Listed here are 7 crystals of space group P6_3/mmc together with their maximum zone-centre phonon frequency without LO shift and elastic constant C44, each obtained from an r2SCAN calculation in VASP 6.6.1.

| crystal | max. phonon at Γ, no LO shift (cm⁻¹) | C44 (GPa) |
|---|---|---|
| KHgSb | 127.11 | 9.85 |
| CsHgSb | 116.58 | 10.05 |
| BaAgBi | 122.00 | 22.12 |
| Ag | 168.61 | 27.87 |
| Pd | 219.47 | 29.71 |
| MoN2 | 1127.50 | 217.74 |
| MoB2 | 768.07 | 254.75 |

Taken as a whole, the table shows a tendency for the elastic constant C44 to be higher in crystals whose maximum zone-centre phonon frequency without LO shift is higher. For KHgSb (maximum zone-centre phonon frequency without LO shift 127.11 cm⁻¹, elastic constant C44 9.85 GPa) and CsHgSb (maximum zone-centre phonon frequency without LO shift 116.58 cm⁻¹, elastic constant C44 10.05 GPa), the tendency fails: the higher maximum zone-centre phonon frequency without LO shift belongs to KHgSb, yet its elastic constant C44 is lower.